# Minimum direct gap and electron affinity in a set of films with (001) faces

For 9 films with (001) faces, the table gives the minimum direct gap and electron affinity. These values come from calculations with PBE, carried out in Quantum ESPRESSO.

```json
[
  {"crystal": "Sc2InN3(001)", "crystal structure": "–", "film": "14 Å, In at the surface", "minimum direct gap (eV)": 0.289, "electron affinity (eV)": 3.75},
  {"crystal": "Si(001)", "crystal structure": "diamond", "film": "12.2 Å, H-capped", "minimum direct gap (eV)": 1.119, "electron affinity (eV)": 3.88},
  {"crystal": "CdSbS2Cl(001)", "crystal structure": "Pnma", "film": "6.4 Å", "minimum direct gap (eV)": 1.192, "electron affinity (eV)": 4.37},
  {"crystal": "KNa2AuO2(001)", "crystal structure": "Pnnm", "film": "4.0 Å", "minimum direct gap (eV)": 1.292, "electron affinity (eV)": 0.94},
  {"crystal": "KIO4(001)", "crystal structure": "I4_1/a", "film": "13.0 Å", "minimum direct gap (eV)": 2.476, "electron affinity (eV)": 5.31},
  {"crystal": "CaO(001)", "crystal structure": "rock salt", "film": "14.5 Å", "minimum direct gap (eV)": 2.940, "electron affinity (eV)": 1.14},
  {"crystal": "ScAlO3(001)", "crystal structure": "Pnma", "film": "9.9 Å", "minimum direct gap (eV)": 3.536, "electron affinity (eV)": 2.81},
  {"crystal": "HfGeO4(001)", "crystal structure": "I4_1/a", "film": "7.9 Å", "minimum direct gap (eV)": 3.657, "electron affinity (eV)": 4.11},
  {"crystal": "PbF2(001)", "crystal structure": "Pnma", "film": "11.5 Å", "minimum direct gap (eV)": 4.570, "electron affinity (eV)": 2.15}
]
```

If we set the electron affinity against the minimum direct gap, no clear pattern emerges for these crystals. No crystal in the table exceeds KIO4(001) in electron affinity, which reaches 5.31 eV there, and none falls below KNa2AuO2(001), at 0.94 eV.